Mean nearest-neighbour distance and elastic constant C12 of crystals of space group P-4m2

The table lists the mean nearest-neighbour distance and elastic constant C12 of 9 crystals of space group P-4m2, as calculated with SevenNet-l3i5+D3(BJ) in SevenNet. The mean atomic mass is not a result of the calculations but follows directly from the formula.

| crystal | mean nearest-neighbour distance (Å) | mean atomic mass (u) | C12 (GPa) |
|---|---|---|---|
| SiGeS4 | 2.198 | 38.2 | −3 |
| InBN2 | 1.781 | 38.4 | 34 |
| Al2AsP | 2.389 | 40.0 | 43 |
| Zr2NiPtGe2 | 2.564 | 96.9 | 110 |
| In2AsP | 2.586 | 83.9 | 34 |
| Ti2NiPtGe2 | 2.455 | 82.5 | 123 |
| SiSnS4 | 2.293 | 45.8 | −2 |
| Hf2NiPtGe2 | 2.546 | 126.0 | 119 |
| Ga2AsP | 2.392 | 61.3 | 31 |

Among the crystals listed, Ti2NiPtGe2 has the highest elastic constant C12, at 123 GPa, and SiGeS4 the lowest, at −3 GPa. Crystals with a higher elastic constant C12 tend to have a higher mean atomic mass as well. This tendency is not followed by InBN2 and SiSnS4. Although InBN2 has the higher elastic constant C12 (34 GPa against −2 GPa), its mean atomic mass is lower (38.4 u against 45.8 u). The series Al2AsP 43 GPa, Ga2AsP 31 GPa, In2AsP 34 GPa differs only in one element, taken successively further down its group. No steady trend in the elastic constant C12 is seen.